The table lists the band gaps of 12 crystals of space group Cm, calculated with LDA in GPAW. The structures used here come from an earlier relaxation with r2SCAN. Unlike the calculated properties, the mean atomic mass requires nothing beyond the formula.

| crystal | band gap (eV) | mean atomic mass (u) |
|---|---|---|
| MgZnO2 | 2.1 | 30.4 |
| AlGa2P3 | 1.5 | 43.2 |
| B6P5N | 1.2 | 19.5 |
| AlGa2InP4 | 1.0 | 50.6 |
| Zn5PbSe3S3 | 0.8 | 72.3 |
| Zn5HgTe6 | 0.6 | 107.8 |
| Cd5PbSe3S3 | 0.6 | 91.9 |
| Ge2Bi2Te4S | 0.4 | 122.9 |
| In3SbAs2 | 0.0 | 102.7 |
| TaWSi2Ge2 | 0.0 | 94.4 |
| Pb4Se5S3 | 0.0 | 110.0 |
| Hg5PbSe3S3 | 0.0 | 128.6 |

In the series Zn5PbSe3S3 0.8 eV, Cd5PbSe3S3 0.6 eV, Hg5PbSe3S3 0.0 eV, one element is replaced at each step by the next element down its group, and the band gap decreases every time. In most of the table, where the mean atomic mass is higher, the band gap is smaller. The tendency does not hold for Ge2Bi2Te4S and In3SbAs2. The mean atomic mass of Ge2Bi2Te4S, 122.9 u, is higher than that of In3SbAs2, 102.7 u, but its band gap, 0.4 eV, is larger than the 0.0 eV of In3SbAs2. A further case is given by Zn5HgTe6, whose mean atomic mass is 107.8 u and thus higher than that of TaWSi2Ge2 (94.4 u). Its band gap, however, is larger: 0.6 eV for Zn5HgTe6 against 0.0 eV for TaWSi2Ge2. The 3 crystals that contain phosphorus have a mean band gap of 1.2 eV. For the others the mean is 0.5 eV.